# Crystals that contain ruthenium, with calculated maximum zone-centre phonon frequency without LO shift and mean nearest-neighbour distance

For 11 crystals that contain ruthenium, the maximum zone-centre phonon frequency without LO shift and mean nearest-neighbour distance given here were computed at the MACE-MPA-0 level using MACE 0.3.16. Of the quantities listed, the mean atomic mass is the one determined by the formula and not by the calculations.

\begin{tabular}{lrrrr}
\hline
crystal & structure & max. phonon at Γ, no LO shift (cm⁻¹) & mean nearest-neighbour distance (Å) & mean atomic mass (u) \\
\hline
Lu2CoRuC2 & Pmmm & 856.91 & 2.0328 & 89 \\
La2ScRuO6 & Fm-3m & 768.15 & 2.1692 & 52 \\
HfRuSn2O6 & C2/m & 719.02 & 2.1239 & 61 \\
IrRuO4 & P2\_1/c & 563.97 & 2.0191 & 60 \\
RuMo2N3 & Cmc2\_1 & 545.82 & 2.1234 & 56 \\
Co6NiRu & Pm & 235.12 & 2.4845 & 64 \\
Pd2PtRuGe4 & Pm & 224.20 & 2.4960 & 100 \\
NiPd2RuGe2 & P-6m2 & 222.46 & 2.5167 & 86 \\
Co3IrRu & I4mm & 214.39 & 2.5323 & 94 \\
HgRu4Pb & P-6m2 & 206.80 & 2.6266 & 135 \\
NbRu & WC type & 95.09 & 2.7596 & 97 \\
\hline
\end{tabular}

The maximum zone-centre phonon frequencies without LO shift and mean nearest-neighbour distances broadly run against each other: where the maximum zone-centre phonon frequency without LO shift is higher, the mean nearest-neighbour distance is mostly smaller. The trend does not hold for La2ScRuO6 and IrRuO4. Although the maximum zone-centre phonon frequency without LO shift of La2ScRuO6 is higher (768.15 cm⁻¹ compared with 563.97 cm⁻¹), its mean nearest-neighbour distance of 2.1692 Å is larger than the 2.0191 Å of IrRuO4. For the 3 entries that contain oxygen, the maximum zone-centre phonon frequency without LO shift averages 683.71 cm⁻¹. The corresponding mean for the other entries is 325.10 cm⁻¹.